Below, ionisation energy, band gap and electron affinity for 15 films that contain tellurium. All of it was calculated in Quantum ESPRESSO at the PBEsol level. Structure relaxation was done first, with PBE, and the values here build on those structures.

```
crystal,crystal structure,film,ionisation energy (eV),band gap (eV),electron affinity (eV)
BeTe(11-20),wurtzite,8.0 Å,5.6,2.356,3.22
KNaTe(001),Pnma,18.8 Å,3.6,1.800,1.79
SrCaTeS(11-20),R3m,11.0 Å,4.2,1.587,2.66
HgTe(110),zinc blende,4.7 Å,5.1,1.240,3.89
CdTe(110),–,"12 Å, Te at the surface",5.3,1.172,4.13
Cd3TeSeS(100),Imm2,6.6 Å,5.4,1.167,4.24
Cd3Te2Se(010),Imm2,13.8 Å,5.4,0.984,4.37
MgHgTeSe(11-20),R3m,13.5 Å,5.3,0.945,4.36
CdHgTeSe(11-20),R3m,9.1 Å,5.3,0.909,4.44
Ge2TeS(010),Cm,12.1 Å,5.0,0.886,4.14
SnPbTeSe(11-20),R3m,8.9 Å,4.7,0.821,3.89
Pb3TeSe2(100),Immm,8.9 Å,4.7,0.787,3.88
AgInTe2(100),P-42_1m,14.7 Å,5.1,0.787,4.34
SrCdGeTe4(100),–,"13 Å, Te at the surface",5.4,0.578,4.85
ZnHg2Te3(010),Imm2,20.6 Å,5.0,0.243,4.76
```

The electron affinity spans from KNaTe(001), at 1.79 eV, to SrCdGeTe4(100), at 4.85 eV. On the whole, the crystals with a larger electron affinity are the ones with a smaller band gap.

Cd3Te2Se(010) breaks this: its electron affinity is larger than that of Pb3TeSe2(100), 4.37 eV against 3.88 eV, yet its band gap is larger, 0.984 eV against 0.787 eV. Averaged over the 5 crystals that contain cadmium, the electron affinity is 4.41 eV, against 3.69 eV for the rest.